The table lists phonon-limited resistivity at 300 K and elastic constant C12 for 9 crystals of space group P4/mmm. All values were calculated with PBEsol in the unnamed plane-wave code.

```
crystal   resistivity from phonons at 300 K (μΩ cm)  C12 (GPa)
TiTaSi2                                        45.6     178.57
Ti2InW                                         32.8     112.46
VWSi2Ge2                                       19.3     141.40
Ta3Nb                                          14.4     157.82
NbAl5Rh4                                       12.2     120.25
In2Pd                                          10.9      55.19
TaAlIr2                                         7.7     143.25
VMo7                                            6.2     217.78
NiCu2Ag                                         3.2     135.61
```

In this table, phonon-limited resistivity at 300 K and elastic constant C12 show no clear relation. 45.6 μΩ cm for TiTaSi2 is the highest phonon-limited resistivity at 300 K listed. The lowest is 3.2 μΩ cm, for NiCu2Ag.